## Crystals of space group P3m1: calculated minimum direct gaps

Using GPAW with PBE0@PBE, we calculated the minimum direct gaps of 11 crystals of space group P3m1, and the results are collected in the table. Relaxation of the structures had been done with PBE ahead of these runs. Unlike the other columns, the mean atomic mass comes directly from the formula, not from calculation.

\begin{tabular}{lrr}
\hline
crystal & minimum direct gap (eV) & mean atomic mass (u) \\
\hline
Al3Ga2BN6 & 4.806 & 26 \\
Mg2CdO3 & 3.112 & 35 \\
Ge3SnO8 & 4.571 & 39 \\
Al3As2P & 3.501 & 44 \\
Zn3CdO4 & 2.299 & 47 \\
Ga3In3AsP5 & 1.419 & 65 \\
Al3Sb2As & 1.594 & 67 \\
Al4Ga2Sb4AsP & 1.315 & 70 \\
Zn5CdTe6 & 2.303 & 100 \\
Zn5HgTe6 & 1.785 & 108 \\
Cd5HgTe6 & 1.508 & 127 \\
\hline
\end{tabular}

Crystals with a higher mean atomic mass mostly have a smaller minimum direct gap, though there are exceptions. Zn5CdTe6 and Ga3In3AsP5 run against this tendency: Zn5CdTe6 has the higher mean atomic mass of the two (100 u against 65 u), yet its minimum direct gap is larger (2.303 eV against 1.419 eV). Among all entries, Al3Ga2BN6 shows the largest minimum direct gap (4.806 eV) and Al4Ga2Sb4AsP the smallest (1.315 eV).